### Calculated bulk modulus, Debye temperature and shear modulus for crystals that contain chlorine

For 16 crystals that contain chlorine, the bulk modulus, Debye temperature and shear modulus were calculated with PET-OMat-S in UPET 0.3.1, and the results are collected below.

| crystal | bulk modulus (GPa) | elastic Debye temperature (K) | shear modulus (GPa) |
|---|---|---|---|
| YClO (P4/nmm) | 71.65 | 332.62 | 30 |
| Al2Ga2P3Cl3 (C2) | 54.02 | 353.79 | 27 |
| CaClF (P4/nmm) | 49.09 | 360.62 | 24 |
| CaMgAsCl (Pmm2) | 36.20 | 316.60 | 23 |
| Sr4H4Br3Cl (I4mm) | 30.07 | 256.13 | 19 |
| Li6MnCl8 (Fm-3m) | 26.23 | 341.33 | 17 |
| NaLiCl2 (P4/mmm) | 27.39 | 345.18 | 17 |
| Na3LiCl4 (Pm-3m) | 23.21 | 318.46 | 15 |
| NiAgAsCl (R3m) | 60.96 | 185.17 | 13 |
| Na4MnNiCl8 (P2/m) | 27.28 | 257.09 | 12 |
| RbKLiInCl6 (F-43m) | 21.76 | 215.98 | 11 |
| MgCdAsCl (P3m1) | 29.30 | 183.16 | 10 |
| K4NaAgCl6 (Cmmm) | 17.66 | 212.51 | 9 |
| Ag3AuCl4 (I4/mmm) | 36.52 | 107.90 | 5 |
| CsPbI2Cl (Pmmm) | 14.47 | 88.05 | 4 |
| Na3LiBr3Cl (R3m) | 15.63 | 134.82 | 4 |

At 360.62 K, the Debye temperature of CaClF is the highest in the table. At the other end stands CsPbI2Cl, whose Debye temperature of 88.05 K is the lowest. On the whole, the shear modulus is higher where the Debye temperature is higher, although the rule is not strict. Na3LiCl4 and Sr4H4Br3Cl provide a counterexample. The Debye temperature of Na3LiCl4 is higher (318.46 K against 256.13 K), but the shear modulus of Na3LiCl4 is lower (15 GPa against 19 GPa). The comparison of Li6MnCl8 and CaMgAsCl gives one more exception, because Li6MnCl8 has the higher Debye temperature (341.33 K against 316.60 K) and still a shear modulus that is lower, namely 17 GPa for Li6MnCl8 compared with 23 GPa for CaMgAsCl.

Whether each of these crystals can be made is not something these calculations can decide, and some of them have so far existed only on paper.